## Calculated effective electron mass and band gap of crystals of space group R-3c

We calculated the effective electron mass and band gap of 7 crystals of space group R-3c with LAK, using VASP 6.6.1. The values are collected below. The crystal structures were relaxed beforehand with PBEsol. The column for mean atomic mass is taken from the formula of each crystal rather than calculated.

```
crystal,electron mass (mₑ),band gap (eV),mean atomic mass (u)
MnCO3,1.29,3.471,22.99
NiCO3,3.68,3.342,23.74
In5Cl9,0.59,3.290,63.80
Cs6Cl4O,0.44,2.343,86.84
Cs6I4O,0.37,2.278,120.10
Cs6Br4O,0.40,2.185,103.01
CoCO3,2.44,1.630,23.79
```

There is a general tendency for the effective electron mass to be smaller in crystals where the mean atomic mass is higher. An exception appears with NiCO3, whose mean atomic mass of 23.74 u exceeds that of MnCO3 (22.99 u). Its effective electron mass, 3.68 mₑ, is nevertheless larger than that of MnCO3, 1.29 mₑ. At the two ends of the effective electron mass range are NiCO3, with 3.68 mₑ, and Cs6I4O, with 0.37 mₑ.